We calculated the band gaps for 9 crystals of space group Cm, using LAK in VASP 6.6.1, and collected the results in the table that follows. The geometries used here come from an earlier relaxation with PBEsol. The mean atomic mass is just the formula worked out, not something the calculations produce.

| crystal | mean atomic mass (u) | band gap (eV) |
|---|---|---|
| In4BiSb3 | 129 | 0.000 |
| Cd2TeSe | 108 | 1.240 |
| Al2In6Sb7As | 104 | 0.786 |
| Si5GePb2 | 78 | 0.000 |
| Si3Ge3PbC | 65 | 0.188 |
| HfSi5Ge5C | 58 | 0.557 |
| Si3Sn2C | 56 | 0.000 |
| Si5Ge7 | 54 | 0.759 |
| LiBSe2 | 44 | 0.000 |

Knowing the band gap of a crystal here doesn't tell you much about its mean atomic mass, since the two aren't related in any obvious way.